For 14 films that contain nitrogen, the band gap, electron affinity, surface energy and ionisation energy were obtained from LDA calculations carried out in CP2K, and the results are compiled below.

| crystal | crystal structure | film | band gap (eV) | electron affinity (eV) | surface energy (J/m²) | ionisation energy (eV) |
|---|---|---|---|---|---|---|
| InN(10-10) | wurtzite | 9.2 Å | 0.34 | 5.1 | 1.492 | 5.468 |
| MgSnN2(11-20) | R3m | 6.8 Å | 0.39 | 5.0 | 1.613 | 5.349 |
| GaIn2N3(100) | Cmc2_1 | 10.4 Å | 0.57 | 4.9 | 1.731 | 5.511 |
| B3AsN2(100) | Imm2 | 8.6 Å | 1.48 | 4.4 | 0.688 | 5.908 |
| Si3N4(0001) | P6_3/m | 7.3 Å | 1.87 | 4.2 | 3.142 | 6.119 |
| ScInN2(001) | I4_1/amd | 9.1 Å | 0.24 | 3.9 | 1.233 | 4.118 |
| Al2PN(11-20) | P3m1 | 7.0 Å | 1.57 | 3.8 | 0.573 | 5.397 |
| GaAlN2(11-20) | P3m1 | 6.3 Å | 2.34 | 3.8 | 2.277 | 6.098 |
| Sc2AlN3(100) | C2/m | 9.2 Å | 0.62 | 3.7 | 3.250 | 4.340 |
| Sc2InN3(010) | Immm | 6.8 Å | 1.08 | 3.3 | 1.273 | 4.404 |
| YSc2AlN4(11-20) | R3m | 7.9 Å | 0.53 | 3.0 | 2.696 | 3.482 |
| AlB2N3(010) | Cm | 6.6 Å | 2.32 | 2.9 | 1.725 | 5.260 |
| Ca2IN(11-20) | R-3m | 5.6 Å | 0.55 | 2.8 | 0.858 | 3.367 |
| Ca2ZnN2(100) | I4/mmm | 3.6 Å | 0.60 | 1.4 | 1.103 | 1.996 |

The upper end of the ionisation energy range is occupied by Si3N4(0001) (6.119 eV) and the lower end by Ca2ZnN2(100) (1.996 eV). In most cases, the ionisation energy is higher where the electron affinity is larger. This tendency is not followed by MgSnN2(11-20) and GaAlN2(11-20). Although the electron affinity of MgSnN2(11-20) is larger (5.0 eV against 3.8 eV), its ionisation energy of 5.349 eV is lower than the 6.098 eV of GaAlN2(11-20).